**Table of minimum direct gap and maximum zone-centre phonon frequency without LO shift for crystals that contain oxygen**

The table below lists the minimum direct gap and maximum zone-centre phonon frequency without LO shift of 9 crystals that contain oxygen. All values were calculated with PBEsol in the unnamed plane-wave code.

| crystal | minimum direct gap (eV) | max. phonon at Γ, no LO shift (cm⁻¹) |
|---|---|---|
| Li2CO3 (C2/m) | 4.7 | 1466.38 |
| ZrGeO3 (Amm2) | 3.0 | 621.29 |
| SnSiO4 (F-43m) | 3.0 | 1080.12 |
| CdSnO3 (R-3) | 1.2 | 596.21 |
| Au4SO (P-43m) | 1.1 | 540.57 |
| NaCuRe2O8 (I-4) | 2.0 | 1054.50 |
| NbAlO4 (P-4m2) | 2.2 | 730.53 |
| Ba2InPO6 (P4/mmm) | 1.4 | 1028.01 |
| BaMg2Hg3O6 (C2/m) | 2.1 | 667.75 |

Looking down the table, one sees that the minimum direct gap mostly follows the maximum zone-centre phonon frequency without LO shift: crystals with a higher maximum zone-centre phonon frequency without LO shift usually have a larger minimum direct gap. The trend does not hold for NaCuRe2O8 and ZrGeO3. Although NaCuRe2O8 has the higher maximum zone-centre phonon frequency without LO shift of the two (1054.50 cm⁻¹ against 621.29 cm⁻¹), its minimum direct gap is smaller than that of ZrGeO3 (2.0 eV against 3.0 eV). The tendency is broken again by Ba2InPO6 and BaMg2Hg3O6. For Ba2InPO6 we find a higher maximum zone-centre phonon frequency without LO shift than for BaMg2Hg3O6, namely 1028.01 cm⁻¹ against 667.75 cm⁻¹, and yet a minimum direct gap of 1.4 eV, which is smaller than the 2.1 eV found for BaMg2Hg3O6. The largest minimum direct gap in the table belongs to Li2CO3, with 4.7 eV, and the smallest minimum direct gap to Au4SO, with 1.1 eV.